Young's modulus, volume per atom and bulk modulus of crystals that contain oxygen

We calculated the Young's modulus, volume per atom and bulk modulus of 9 crystals that contain oxygen. The method was PET-OMat-S, and the runs were done in UPET 0.3.1.

| crystal | structure | Young's modulus (GPa) | volume per atom (Å³) | bulk modulus (GPa) |
|---|---|---|---|---|
| ZnGeO3 | R-3 | 134.75 | 10.34 | 162 |
| Li2FeCoO4 | C2/m | 159.80 | 8.79 | 115 |
| Mg2SnO4 | Imma | 172.98 | 11.98 | 130 |
| SrNbO3 | cubic perovskite | 187.28 | 13.68 | 168 |
| Nb3WO8 | Pmmm | 231.15 | 12.31 | 229 |
| VMn3O8 | C2/m | 248.16 | 9.93 | 182 |
| Ti3VO8 | C2/m | 264.07 | 10.61 | 207 |
| LaAlO3 | cubic perovskite | 310.85 | 11.06 | 192 |
| W3MoO12 | Cmmm | 315.07 | 14.24 | 213 |

Now compare the bulk modulus with the Young's modulus. Crystals whose bulk modulus is higher mostly have a higher Young's modulus too. This is a tendency, not a strict rule. Compare Nb3WO8 with LaAlO3. The bulk modulus is 229 GPa for Nb3WO8 and 192 GPa for LaAlO3. The Young's modulus is 231.15 GPa for Nb3WO8 and 310.85 GPa for LaAlO3. So here the trend breaks, since the Young's modulus of Nb3WO8 is lower. W3MoO12 has the highest Young's modulus here, 315.07 GPa. ZnGeO3 has the lowest, 134.75 GPa.